For 14 crystals of four elements, we calculated the band gaps with HSE06 in the unnamed code, and the results are gathered in the table below. Before these calculations, the structures were relaxed with a different method, PBE. The mean atomic mass is simply worked out from the formula, so it is not a result of the calculations.

```
crystal,structure,band gap (eV),mean atomic mass (u)
NaWH3O,P-1,0.000,38
La2ZrCoO6,Fm-3m,0.000,52
Mg2ZnHgO4,Amm2,1.960,47
Mg4Si3SnN8,R3m,2.039,26
CsCuAuCl3,Ama2,2.402,83
Li2TiCoO4,P-1,2.733,23
K2TaAsO6,Fm-3m,3.289,43
KTi2BiO6,P4/mmm,3.289,44
CsAgAuCl3,Ama2,3.337,91
SrY4PbO8,Amm2,4.212,56
Ba2SrHf3O9,P4/mmm,5.163,69
Ba2ZrSnO6,Fm-3m,5.400,58
LuScAl2O6,P-3m1,5.508,37
Sc2P3H3O9,P6_3/m,6.667,19
```

KTi2BiO6 and CsAgAuCl3 have nearly the same band gap (3.289 eV and 3.337 eV), yet their values of mean atomic mass differ clearly: 44 u against 91 u. For this set of crystals, the band gap and the mean atomic mass vary without any clear link between them.